Calculated change in volume per atom and distance to the site's neighbours of point defects in crystals that contain tin

Here we look at 19 point defects in crystals that contain tin. Their change in volume per atom and distance to the site's neighbours were calculated in UPET with PET-MAD-S 1.6, and the table below shows the results.

```
crystal,crystal structure,defect,change in volume (%),mean distance to neighbours (Å)
SiGe2Sn,Pm,8.33% As,0.538,2.57
Si3Ge5Sn2,Imm2,"Sb-doped, cell of 30 atoms",2.441,2.66
PtSnSe2S2,Imm2,6.25% Cl,0.455,2.65
TiNiSn,I-4m2,"25% Nb, +0.75% biaxial strain in the (001) plane",0.411,2.56
SnPb2Se3,P-3m1,"I-doped, cell of 24 atoms",2.648,3.30
Ge3Sn,R3m,25% In,-0.547,2.58
Rh3Sn2S2,R-3m,16.7% Fe,-2.390,2.17
BaSnO3,cubic perovskite,"Al-doped, cell of 40 atoms",-1.948,1.99
Ge2Sn2C,Cm,8.33% In,-0.048,2.29
PbSnS2,P4/mmm,"Sb-doped, cell of 32 atoms",-0.574,2.83
Cu2ZnSnS4,I-4,12.5% Cl,3.025,2.63
Sn,P6_3/mmc,"Sb-doped, cell of 36 atoms",0.393,2.90
Li2CuSn,F-43m,12.5% Ni,-0.640,2.67
Si2Ge3Sn2C,Pmm2,25% Ga,-3.329,2.14
BaSn5,P6/mmm,25% Sr,-1.188,3.71
Si3Ge2SnC2,Pmm2,"As-doped, +3% biaxial strain in the (001) plane, cell of 32 atoms",0.223,2.49
SnGeSiC,R3m,"In-doped, cell of 28 atoms",2.315,2.20
Si2Sn,P-3m1,"As-doped, cell of 24 atoms",0.594,2.60
Sn2TeSe,R-3m,25% As,-1.959,2.97
```

Of all the crystals here, Cu2ZnSnS4 with 12.5% Cl has the largest change in volume per atom (3.025 %), while Si2Ge3Sn2C with 25% Ga has the smallest (-3.329 %). If you compare the change in volume per atom with the distance to the site's neighbours, you will not find a consistent pattern in this table. Al-doped BaSnO3 and Sn2TeSe with 25% As have nearly equal changes in volume per atom, -1.948 % and -1.959 %, yet quite different distances to the site's neighbours, 1.99 Å and 2.97 Å.